Below are calculated values of minimum direct gap, effective electron mass and energy above the bulk for 6 sheets that contain thallium. The calculations used rev-vdW-DF2 in VASP.

| crystal | form | minimum direct gap (eV) | electron mass (mₑ) | energy above the bulk (J/m²) |
|---|---|---|---|---|
| TlGeF3 | single layer | 4.348 | 0.925 | 0.226 |
| Al2InTlBr8 | single layer | 2.364 | 0.577 | 0.233 |
| AlTlBr4 | 2 layers | 3.032 | 0.566 | 0.231 |
| Tl2O | 4 layers | 0.846 | 0.427 | 0.296 |
| Tl4O3 | 2 layers | 1.141 | 0.345 | 0.310 |
| TlF | 4 layers | 3.010 | 0.333 | 0.227 |

The largest minimum direct gap here is 4.348 eV, for TlGeF3. The smallest is 0.846 eV, for Tl2O. A larger minimum direct gap usually goes with a lower energy above the bulk here. This is a tendency, not a strict rule. AlTlBr4 has a larger minimum direct gap than TlF, at 3.032 eV against 3.010 eV. Yet its energy above the bulk is higher, at 0.231 J/m² against 0.227 J/m².